Table: work function, surface energy and density of states near the Fermi level of films with (10-11) faces

Here are work function, surface energy and density of states near the Fermi level for 13 films with (10-11) faces. None of these are measured. They were calculated with PBEsol in the unnamed plane-wave code.

| crystal | crystal structure | film | work function (eV) | surface energy (J/m²) | DOS within 0.2 eV of the Fermi level (states/eV per atom) |
|---|---|---|---|---|---|
| IrRu(10-11) | P-3m1 | 9.1 Å | 5.1 | 3.724 | 1.251 |
| Ta6V7(10-11) | R-3m | 8.5 Å | 4.1 | 2.950 | 1.277 |
| Ti3Sn(10-11) | P6_3/mmc | 10.3 Å | 3.5 | 2.061 | 1.353 |
| HfFe6Ge6(10-11) | P6/mmm | 3.8 Å | 4.6 | 1.646 | 0.905 |
| MgB2(10-11) | P6/mmm | 12.7 Å | 3.6 | 1.993 | 0.258 |
| Ni(10-11) | R-3m | 10.5 Å | 5.1 | 2.406 | 1.808 |
| SnSb2Te2S2(10-11) | R-3m | 10.6 Å | 4.4 | 0.268 | 0.152 |
| GeSb2Te4(10-11) | R-3m | 3.7 Å | 4.9 | 0.428 | 0.507 |
| NbB2(10-11) | P6/mmm | 16.6 Å | 4.5 | 2.136 | 0.275 |
| Ti(10-11) | P6/mmm | 20.5 Å | 4.1 | 2.211 | 1.205 |
| VCo6Ge6(10-11) | P6/mmm | 11.2 Å | 4.9 | 1.803 | 0.798 |
| Pt3Ru2(10-11) | R-3m | 7.0 Å | 5.3 | 2.619 | 1.230 |
| Ag(10-11) | P6_3/mmc | 4.2 Å | 4.7 | 1.071 | 0.294 |

There is a tendency here. A higher surface energy mostly means a higher density of states near the Fermi level. Compare NbB2(10-11) with HfFe6Ge6(10-11). NbB2(10-11) has the higher surface energy: 2.136 J/m² against 1.646 J/m². Its density of states near the Fermi level is lower, though: 0.275 states/eV per atom against 0.905 states/eV per atom. The highest density of states near the Fermi level in the table belongs to Ni(10-11). The lowest belongs to SnSb2Te2S2(10-11).